Data set: volume per atom, bulk modulus, minimum optical phonon frequency and shear modulus of crystals of space group P2/m

Each row holds one of 6 crystals of space group P2/m, with its volume per atom, bulk modulus, minimum optical phonon frequency and shear modulus as calculated by SevenNet-l3i5 in SevenNet.

| crystal | volume per atom (Å³) | bulk modulus (GPa) | min. optical phonon at Γ (cm⁻¹) | shear modulus (GPa) |
|---|---|---|---|---|
| TiNb2RuO8 | 11.580 | 215.6 | 59.8 | 64.2 |
| ZrCrAgTe4 | 28.471 | 33.0 | 25.2 | 10.9 |
| ReMoC2S2 | 14.474 | 190.9 | -174.3 | 72.5 |
| YScAl2N4 | 10.778 | 184.4 | 74.5 | 63.8 |
| TiNbMo2 | 16.531 | 177.8 | 104.7 | 29.0 |
| Fe3NiSb4 | 17.119 | 116.2 | 39.8 | 41.1 |

ZrCrAgTe4 has the largest volume per atom in the table, at 28.471 Å³, and YScAl2N4 has the smallest, at 10.778 Å³. As a rule, though not without exceptions, the volume per atom is smaller where the bulk modulus is higher. Compare TiNb2RuO8 with YScAl2N4: TiNb2RuO8 has a higher bulk modulus (215.6 GPa against 184.4 GPa), and still its volume per atom is larger (11.580 Å³ against 10.778 Å³). When the phonon table shows a negative frequency, the calculation has found an imaginary mode, so the structure is not stable in its present form.